## The maximum zone-centre phonon frequency without LO shift and density of crystals that contain selenium

Here I collect 10 crystals that contain selenium and give their maximum zone-centre phonon frequency without LO shift and density, each calculated with PET-OMAD-S using UPET 0.3.1.

```
crystal               max. phonon at Γ, no LO shift (cm⁻¹)  density (g/cm³)
SrLi4Se2Br2 (P4/mmm)                                458.86             3.20
MgZnSe2 (P6_3mc)                                    325.61             4.24
Cd6TeSe3S2 (C2)                                     270.50             5.48
Zn3Hg2SeS4 (R3m)                                    329.87             6.03
Cd6HgTe6Se (Cm)                                     173.54             6.11
GaTlTeSe (Fmmm)                                     243.90             7.23
GaAgTeSe (P4/mmm)                                   164.81             7.25
ZnHg5SeS5 (P2)                                      284.10             7.33
Pb4Te2SeS (R3m)                                     224.85             7.97
Pb3Te2Se (P-3m1)                                    115.72             8.34
```

The highest maximum zone-centre phonon frequency without LO shift in the table belongs to SrLi4Se2Br2, at 458.86 cm⁻¹, and the lowest to Pb3Te2Se, at 115.72 cm⁻¹. As a tendency, the density falls as the maximum zone-centre phonon frequency without LO shift rises in this table. ZnHg5SeS5 and Cd6HgTe6Se go against this: with 284.10 cm⁻¹ against 173.54 cm⁻¹, ZnHg5SeS5 has the higher maximum zone-centre phonon frequency without LO shift, while its density (7.33 g/cm³) is higher than that of Cd6HgTe6Se (6.11 g/cm³). Averaged over the 6 crystals that contain tellurium, the maximum zone-centre phonon frequency without LO shift is 198.89 cm⁻¹, compared with 349.61 cm⁻¹ for the remaining crystals.